### Calculated distance to the site's neighbours and change in volume per atom for point defects in crystals that contain indium

The table lists the distance to the site's neighbours and change in volume per atom of 10 point defects in crystals that contain indium, as calculated with PBE in CP2K.

```
crystal      crystal structure                                             defect  mean distance to neighbours (Å)  change in volume (%)
Ti3InC                   Pm-3m                                           4.17% Ta                           2.1633                 0.261
AlIn3As4                   R3m                                           6.25% Si                           2.5550                -0.250
GaInAs2                  P-4m2  12.5% Ge, +1.5% biaxial strain in the (001) plane                           2.5794                 0.631
InTe                    I4/mcm    6.25% Se, +1% biaxial strain in the (001) plane                           2.6807                -0.633
Ga3In2As4P               I-4m2                                           12.5% Se                           2.6815                 2.093
In6AsP5                     Cm                          S-doped, cell of 24 atoms                           2.6878                 1.503
In5AsP4                    R3m                                           8.33% Sn                           2.7873                 2.485
In2SbAs                    R3m                                             25% Se                           2.8044                 2.183
Ga3In3Sb4P2               C222                         Sn-doped, cell of 24 atoms                           2.8553                 0.919
In2SeS2                     C2                                             25% Br                           3.1705                10.076
```

The change in volume per atom mostly increases along with the distance to the site's neighbours. InTe with 6.25% Se does not follow this tendency. Compared with Ti3InC with 4.17% Ta, it has the larger distance to the site's neighbours (2.6807 Å against 2.1633 Å), but the smaller change in volume per atom (-0.633 % against 0.261 %). Sn-doped Ga3In3Sb4P2 and Ga3In2As4P with 12.5% Se also run counter to the tendency, since for Sn-doped Ga3In3Sb4P2 a larger distance to the site's neighbours (2.8553 Å vs. 2.6815 Å for Ga3In2As4P with 12.5% Se) is accompanied by a smaller change in volume per atom (0.919 % vs. 2.093 % for Ga3In2As4P with 12.5% Se). The distance to the site's neighbours ranges from 2.1633 Å for Ti3InC with 4.17% Ta to 3.1705 Å for In2SeS2 with 25% Br.